The table below lists the volume per atom, effective hole mass and band gap of 11 crystals that contain tin, all calculated with r2SCAN in VASP.

| crystal | structure | volume per atom (Å³) | hole mass (mₑ) | band gap (eV) |
|---|---|---|---|---|
| Sn3As4 | P-43m | 28.128 | 0.38 | 0.761 |
| Li4Mg2Sn2SeS7 | P1 | 22.691 | 0.91 | 2.926 |
| ZrHfSnO6 | P3m1 | 10.861 | 0.96 | 3.330 |
| Cs2SnPbBr2Cl4 | I4/mmm | 37.165 | 0.14 | 1.355 |
| Sc2SnTe4 | I-4m2 | 31.267 | 0.44 | 0.457 |
| Sr3Hf2SnO9 | P4/mmm | 13.701 | 1.33 | 3.756 |
| ZrHf3Sn4S16 | P2/m | 23.583 | 0.74 | 0.735 |
| RbSnBr3 | cubic perovskite | 39.257 | 0.06 | 0.621 |
| SiGe2SnO8 | C2 | 15.102 | 3.09 | 3.596 |
| Hf2SnPbO6 | Amm2 | 14.151 | 0.60 | 2.711 |
| ZrSnPb2O6 | Amm2 | 14.266 | 0.68 | 2.963 |

The largest band gap belongs to Sr3Hf2SnO9, with 3.756 eV, and the smallest band gap to Sc2SnTe4, with 0.457 eV. If you sort by volume per atom, you will see the band gap fall as the volume per atom rises for most of the crystals, though not for every one. For Cs2SnPbBr2Cl4 and ZrHf3Sn4S16 the rule breaks down. The volume per atom is 37.165 Å³ for Cs2SnPbBr2Cl4 and 23.583 Å³ for ZrHf3Sn4S16, while the band gap is 1.355 eV for Cs2SnPbBr2Cl4 and 0.735 eV for ZrHf3Sn4S16, so the band gap of Cs2SnPbBr2Cl4 is larger. SiGe2SnO8 and Hf2SnPbO6 likewise do not follow the tendency. Although SiGe2SnO8 has the larger volume per atom of the two (15.102 Å³ versus 14.151 Å³), SiGe2SnO8 has a larger band gap, with 3.596 eV versus 2.711 eV for Hf2SnPbO6.